Below are band gap and Debye temperature of 8 crystals of space group P-4m2, all computed with PBEsol using VASP 6.6.1.

| crystal | band gap (eV) | elastic Debye temperature (K) |
|---|---|---|
| YScNi2Bi2 | 0.17 | 303.26 |
| AgInTe2 | 0.00 | 157.14 |
| TaNbRu2Sb2 | 0.36 | 331.81 |
| Ga3CuP2Te2 | 0.28 | 302.39 |
| HgCdSe2 | 0.00 | 160.30 |
| Si3Ge | 0.24 | 520.86 |
| In3AgSb2Te2 | 0.00 | 175.70 |
| Si11Sn | 0.17 | 533.47 |

Where the Debye temperature is higher, the band gap is usually larger too. An exception: Si11Sn has the higher Debye temperature (533.47 K against 302.39 K for Ga3CuP2Te2) but a smaller band gap (0.17 eV against 0.28 eV).

Some of these crystals exist only on paper, and calculations of this kind do not show which can be made.